# Computed density of states near the Fermi level and density for a set of crystals that contain gallium

The table below lists the density of states near the Fermi level and density of 11 crystals that contain gallium. All values were calculated with PBEsol using VASP.

```
crystal     structure  DOS within 0.2 eV of the Fermi level (states/eV per atom)  density (g/cm³)
Ga3BiP2          P3m1                                                        0.2              5.6
La2GaCo2As       Imm2                                                        0.9              7.4
AlGaAsN        Pmc2_1                                                        0.1              4.8
GaNiIrBi       Pmn2_1                                                        0.5             12.5
GaIr2As         P-6m2                                                        0.4             13.6
GaOs3           Fm-3m                                                        1.0             18.8
Cr4GaTlC2       P-6m2                                                        1.0              9.0
GaCd3C          Pm-3m                                                        0.4              7.2
GaInP2         P4/mmm                                                        0.5              5.5
BaCaGa2Bi2       P2/m                                                        0.4              6.7
Zn2GaCuSe4        R3m                                                        0.2              5.4
```

The density ranges from 4.8 g/cm³ for AlGaAsN to 18.8 g/cm³ for GaOs3. There is a tendency in the table for the density to be higher where the density of states near the Fermi level is higher. We should not read too much into this tendency. For La2GaCo2As the density of states near the Fermi level is 0.9 states/eV per atom and for GaIr2As it is 0.4 states/eV per atom, so La2GaCo2As has the higher density of states near the Fermi level. Its density, however, is lower, at 7.4 g/cm³ against 13.6 g/cm³. Whether all of these crystals can be made is a question that calculations of this kind leave open, and some of them exist only on paper.